# Calculated lattice parameter b, lattice parameter c and mean nearest-neighbour distance of crystals of space group P1 that contain oxygen

Calculations with PET-OMAD-S+D3(BJ) in UPET 0.3.1 provided the lattice parameter b, lattice parameter c and mean nearest-neighbour distance of 6 crystals of space group P1 that contain oxygen, which are summarized in the table below. The mean atomic mass requires no calculation of the crystal. It is obtained from the formula alone.

| crystal | b (Å) | c (Å) | mean nearest-neighbour distance (Å) | mean atomic mass (u) |
|---|---|---|---|---|
| Na3LiVInO6 | 6.261 | 6.1124 | 1.908 | 28.14 |
| ScAlGa2O6 | 6.234 | 6.6628 | 1.849 | 30.74 |
| Li4AlGa3O8 | 5.332 | 6.2753 | 1.844 | 24.49 |
| NaLi3VInO6 | 5.633 | 5.7843 | 1.840 | 25.46 |
| H2SeO3 | 4.959 | 5.7350 | 1.221 | 21.50 |
| H2SO3 | 4.778 | 5.8223 | 1.189 | 13.68 |

Among these crystals, ScAlGa2O6 has the largest lattice parameter c (6.6628 Å), while H2SeO3 has the smallest (5.7350 Å). When the crystals are compared pairwise, the one with the larger lattice parameter c mostly has the larger mean nearest-neighbour distance too. An exception is found in ScAlGa2O6 and Na3LiVInO6. The lattice parameter c is 6.6628 Å for ScAlGa2O6 and 6.1124 Å for Na3LiVInO6, so ScAlGa2O6 has the larger lattice parameter c, while its mean nearest-neighbour distance, 1.849 Å, is smaller than that of Na3LiVInO6, 1.908 Å.